Calculated heat capacities at 300 K of crystals of space group P-3m1

The table lists the heat capacities at 300 K of 14 crystals of space group P-3m1, as calculated with PET-OMAD-S in UPET. The mean atomic mass given in the table is derived from the formula, not from the calculations.

```
crystal   mean atomic mass (u)  isobaric heat capacity at 300 K (J/(K·mol of atoms))
Pb3TeSe2                 151.2                                                 25.94
Cd2SnS3                   73.3                                                 25.26
Y3Ag2Ir                  112.4                                                 24.77
Sc3Au2Pt                 120.6                                                 24.72
Ga3Pt2                   119.9                                                 24.58
BaMg2Bi2                 120.8                                                 24.56
Y3Mg2Tl                   86.6                                                 24.47
Sc3Au2Rh                 105.3                                                 24.34
BaMg2Sb2                  85.9                                                 24.26
La2S3                     74.8                                                 23.97
BaMg2As2                  67.2                                                 23.93
BaMg2P2                   49.6                                                 23.28
La2SeO2                   77.8                                                 23.18
TiTaN2                    64.2                                                 19.65
```

The heat capacity at 300 K is mostly higher where the mean atomic mass is higher. This tendency is not followed by Sc3Au2Rh and Cd2SnS3. Although Sc3Au2Rh has the higher mean atomic mass (105.3 u against 73.3 u), its heat capacity at 300 K is lower (24.34 J/(K·mol of atoms) against 25.26 J/(K·mol of atoms)).